The table gives maximum atomic spin moments of 12 crystals that contain aluminium. These are calculated values, obtained with r2SCAN in VASP. The crystal structures were relaxed beforehand with PBE. Note on the mass column: it is taken from the formula and was not calculated.

```
crystal    structure  mean atomic mass (u)  max. spin moment of an atom (μB)
CrAl3O6           R3                    23                               2.9
LaTiAl2O6        R32                    34                               1.0
Ti6Al7Co3       Pmm2                    41                               1.6
La2AlFeO6       C2/m                    46                               4.1
VAlCoCu         P4mm                    50                               0.9
EuAl4         I4/mmm                    52                               6.5
AlFe2Co3      P4/mmm                    53                               3.0
Ti3Al3Ru2       Pmm2                    53                               0.8
NbMn2Al      Heusler                    57                               2.8
Mn6AlIn         Pm-3                    59                               2.8
AlFeBi2O6        R-3                    60                               4.1
AlRuBi2O6     P4/mmm                    64                               0.9
```

The maximum atomic spin moment of EuAl4 is the largest in the set (6.5 μB). The maximum atomic spin moment of Ti3Al3Ru2 is the smallest (0.8 μB). In this table the mean atomic mass and the maximum atomic spin moment show no clear relation. With 52 u and 53 u, EuAl4 and AlFe2Co3 match in mean atomic mass. In maximum atomic spin moment they differ, at 6.5 μB and 3.0 μB.